### Minimum direct gap and formation energy for a set of crystals of four elements

We report calculated minimum direct gap and formation energy for 14 crystals of four elements. Calculations used r2SCAN+rVV10 in VASP 6.6.1. The mean atomic mass is not a calculated quantity. It follows directly from the chemical formula.

```
crystal      structure  minimum direct gap (eV)  mean atomic mass (u)  formation energy (eV/atom)
BiSb5Te6Se3         Cm                      0.2                   121                      -0.223
Ga2GeSb2S7        P3m1                      0.9                    57                      -0.440
In8TeSe6S         P3m1                      0.7                    97                      -0.624
Bi4Sb2Te8S        C2/m                      0.4                   142                      -0.240
Pb4P2Te2S5        R-3m                      0.3                   100                      -0.349
GeBi2Sb2Te7       P3m1                      0.6                   136                      -0.171
AgPbBrO         P4/nmm                      0.7                   103                      -0.869
BaSrTi2O6         P4mm                      2.6                    42                      -3.551
Ge2Sb4Te7Se         Cm                      0.3                   115                      -0.117
MgZnSn2O4         P4mm                      1.7                    49                      -1.696
SrSc2B2O7          R32                      4.8                    26                      -3.209
BaSc2B2O7          R32                      4.5                    30                      -3.208
Ga2GeSb2Se7       P3m1                      0.6                    84                      -0.349
InB2PN2           Amm2                      0.9                    33                      -0.083
```

The minimum direct gap of SrSc2B2O7, 4.8 eV, is the maximum of the set. The minimum, 0.2 eV, belongs to BiSb5Te6Se3. The data show a general trend of minimum direct gap falling with increasing mean atomic mass. GeBi2Sb2Te7 deviates from this trend: its mean atomic mass (136 u) exceeds that of Pb4P2Te2S5 (100 u), yet its minimum direct gap (0.6 eV) is larger than that of Pb4P2Te2S5 (0.3 eV). Averaged over the 3 crystals that contain boron, the minimum direct gap is 3.4 eV. The other crystals average 0.8 eV.